Calculated density and lattice parameter a of crystals of space group P3m1 that contain nitrogen

For 10 crystals of space group P3m1 that contain nitrogen we calculated the density and lattice parameter a with optB88-vdW in VASP, and the results are in the table below.

```
crystal,density (g/cm³),a (Å)
Al2InAsN2,4.64,3.533
Ga2AsN,5.48,3.621
Ga2PN,4.77,3.546
WMoN2,12.47,2.864
YScInN3,6.19,3.350
Nb2CN,6.31,3.306
TaMoN2,10.00,3.099
Ga2SbN,5.75,3.703
TaWN2,12.97,3.045
YScGaN3,5.71,3.260
```

On the whole, the density and the lattice parameter a move in opposite directions: a higher density tends to come with a smaller lattice parameter a. Ga2SbN and Al2InAsN2 go the other way. Although the density of Ga2SbN (5.75 g/cm³) is higher than that of Al2InAsN2 (4.64 g/cm³), the lattice parameter a of Ga2SbN (3.703 Å) is larger than that of Al2InAsN2 (3.533 Å).